# Computed values for crystals of three elements: minimum optical phonon frequency, longitudinal speed of sound and bulk modulus

Calculated minimum optical phonon frequency, longitudinal speed of sound and bulk modulus are given for 8 crystals of three elements. The calculations were done with EAM in LAMMPS 22 Jul 2025.

\begin{tabular}{lrrr}
\hline
crystal & min. optical phonon at Γ (cm⁻¹) & longitudinal speed of sound (km/s) & bulk modulus (GPa) \\
\hline
ZrAlAg (Imma) & 60.16 & 5.0 & 120 \\
Co2CuAg (R3m) & 59.92 & 4.6 & 138 \\
Ta3WMo2 (Amm2) & 81.03 & 4.9 & 235 \\
CoCuAg2 (R3m) & 58.48 & 4.3 & 126 \\
FeCo2Pd (Pmmm) & 104.65 & 5.0 & 167 \\
CoNiPd (P3m1) & 87.48 & 4.9 & 160 \\
CoNiCu (P3m1) & 108.13 & 5.3 & 155 \\
AlNiCu3 (R3m) & 51.57 & 4.1 & 85 \\
\hline
\end{tabular}

- When the crystals are compared, a higher longitudinal speed of sound is usually matched by a higher minimum optical phonon frequency.
- Against this tendency, the minimum optical phonon frequency of ZrAlAg (60.16 cm⁻¹) is lower than that of CoNiPd (87.48 cm⁻¹), although ZrAlAg has a higher longitudinal speed of sound (5.0 km/s against 4.9 km/s).
- Of all entries, the minimum optical phonon frequency of CoNiCu is highest (108.13 cm⁻¹). That of AlNiCu3 is lowest (51.57 cm⁻¹).